Here we look at 17 selenium vacancies. For each one, the table gives the defect formation energy, gap between filled and empty levels and outward shift of the neighbours, calculated with rev-vdW-DF2 using VASP.

| crystal | crystal structure | defect | defect formation energy (eV) | gap between filled and empty levels (eV) | mean outward shift of neighbours (Å) |
|---|---|---|---|---|---|
| ZrSeS | P3m1 | Se vacancy, cell of 26 atoms | 3.0 | 0.00 | 0.3 |
| MoSeS | P6_3mc | Se vacancy, cell of 23 atoms | 2.8 | 0.19 | 0.0 |
| Mo4Te4Se3S | Pm | Se vacancy (site 3 of 3), cell of 23 atoms | 3.3 | 0.00 | 0.0 |
| W2TeSe3 | P3m1 | Se vacancy (site 1 of 3), cell of 23 atoms | 3.4 | 0.30 | -0.1 |
| SiSe2 | Ibam | Se vacancy, +1.5% biaxial strain in the (100) plane, cell of 35 atoms | 2.1 | 1.48 | -0.1 |
| WMoTe3Se | P3m1 | Se vacancy, cell of 23 atoms | 3.5 | 0.00 | 0.0 |
| W3MoSe5S3 | P3m1 | Se vacancy (site 5 of 5), cell of 35 atoms | 2.8 | 0.51 | -0.1 |
| SnSe2 | CdI2 type | Se vacancy, cell of 26 atoms | 1.3 | 0.00 | 0.2 |
| Mo2TeSe3 | P3m1 | Se vacancy (site 1 of 3), cell of 23 atoms | 3.3 | 0.03 | 0.0 |
| GeSe | R3m | Se vacancy, cell of 31 atoms | 1.6 | 0.50 | -0.1 |
| GeSb2Se4 | – | Se vacancy (site 2 of 4), sheet, cell of 27 atoms | 1.6 | 0.19 | -0.1 |
| WMoSe4 | P-6m2 | Se vacancy (next to 3 Mo), cell of 23 atoms | 3.0 | 0.24 | 0.0 |
| MgIn2Se4 | R-3m | Se vacancy (3-fold site), cell of 27 atoms | 2.2 | 0.37 | 0.0 |
| Ge3SnSe4 | Pm | Se vacancy (site 4 of 4), cell of 31 atoms | 2.2 | 0.48 | -0.4 |
| BiSb3Te3Se3 | R3m | Se vacancy (next to 3 Sb), cell of 29 atoms | 1.7 | 0.28 | -0.1 |
| TiMoTe3Se | P3m1 | Se vacancy, cell of 23 atoms | 1.9 | 0.06 | 0.4 |
| WMo3Te6Se2 | Pmm2 | Se vacancy, cell of 23 atoms | 3.3 | 0.00 | 0.0 |

Comparing any two crystals in the table, the one with the larger gap between filled and empty levels will usually have the smaller outward shift of the neighbours. This is a general pattern rather than a rule without exceptions. One exception is given by the Se vacancy in MgIn2Se4 and the Se vacancy in GeSb2Se4, with values of gap between filled and empty levels of 0.37 eV and 0.19 eV and values of outward shift of the neighbours of 0.0 Å and -0.1 Å. Here the crystal with the larger gap between filled and empty levels, the Se vacancy in MgIn2Se4, has the larger outward shift of the neighbours. Let us look at one more case that does not follow the pattern. For the Se vacancy in TiMoTe3Se the gap between filled and empty levels is 0.06 eV and for the Se vacancy in Mo4Te4Se3S it is 0.00 eV, so the Se vacancy in TiMoTe3Se has the larger gap between filled and empty levels. Even so, its outward shift of the neighbours of 0.4 Å is larger than the value of 0.0 Å for the Se vacancy in Mo4Te4Se3S. We treat the defects as neutral, and we give their energies for an exchange of atoms with the pure elements.